Crystals that contain ruthenium: calculated densities of states near the Fermi level

For 17 crystals that contain ruthenium we calculated the densities of states near the Fermi level with PBE, using FLEUR. The results are collected in the table below. Structural relaxation was done separately, with PBEsol, ahead of the calculations reported here. The mean atomic mass in the table is not a calculated result. It follows directly from the formula.

| crystal | mean atomic mass (u) | DOS within 0.2 eV of the Fermi level (states/eV per atom) |
|---|---|---|
| NiPt2Ru (P4/mmm) | 137.5 | 1.52 |
| IrRuGe (P4/nmm) | 122.0 | 1.39 |
| CoRu2 (CdI2 type) | 87.0 | 1.37 |
| NiRu (R-3m) | 79.9 | 1.30 |
| CoNiRu (Imm2) | 72.9 | 1.23 |
| Co2Ir2Ru (I4/mmm) | 120.7 | 1.09 |
| Ru2P (P-62m) | 77.7 | 0.91 |
| PtRu5 (R32) | 116.7 | 0.84 |
| TiTaRu2 (P4/mmm) | 107.7 | 0.77 |
| IrRuSi2 (P2_1) | 87.4 | 0.68 |
| NiRu3Si4 (R3) | 59.3 | 0.65 |
| Al2CuRu (Cmme) | 54.6 | 0.48 |
| Ru2NClF2 (Pmmm) | 48.3 | 0.48 |
| NiRuGe4 (R-3m) | 75.0 | 0.47 |
| RuW2MoC4 (Pmm2) | 76.6 | 0.38 |
| La2AlRuO6 (P4/mmm) | 50.2 | 0.36 |
| CaRu2AsP (I4mm) | 69.6 | 0.29 |

The density of states near the Fermi level spans a range from 0.29 states/eV per atom for CaRu2AsP up to 1.52 states/eV per atom for NiPt2Ru. The table shows a positive tendency between density of states near the Fermi level and mean atomic mass. A higher density of states near the Fermi level mostly comes with a higher mean atomic mass. CoNiRu and IrRuSi2 go against this tendency. The density of states near the Fermi level of CoNiRu (1.23 states/eV per atom) is higher than that of IrRuSi2 (0.68 states/eV per atom), yet its mean atomic mass (72.9 u) is lower than the mean atomic mass of IrRuSi2 (87.4 u).